The table below lists the work function and density of states near the Fermi level of 10 films with (111) faces, all calculated with PW91 in PySCF. Before these calculations, PBEsol relaxes the crystal structures.

```
crystal      crystal structure                     film  work function (eV)  DOS within 0.2 eV of the Fermi level (states/eV per atom)
Pd(111)                    fcc                    6.7 Å               5.361                                                      2.258
Rh(111)                    fcc                   10.9 Å               5.330                                                      1.536
Au(111)                    fcc                   11.8 Å               5.226                                                      0.296
Ag3Pt(111)          Cu3Au type                    9.3 Å               4.834                                                      0.275
ZrTa(111)                    –  10 Å, Ta at the surface               4.727                                                      1.728
Ag2Au3(111)                  –  12 Å, Ag at the surface               4.600                                                      0.281
Zr(111)                      –  10 Å, Zr at the surface               4.480                                                      1.520
ZrHf(111)                    –  10 Å, Hf at the surface               4.419                                                      1.537
ZrTi(111)                    –  10 Å, Ti at the surface               3.891                                                      1.538
LaTl3(111)          Cu3Au type                    5.5 Å               3.351                                                      0.656
```

We find no obvious pattern linking the density of states near the Fermi level to the work function across the table. Between LaTl3(111), at 3.351 eV, and Pd(111), at 5.361 eV, lie the work functions of all the other crystals.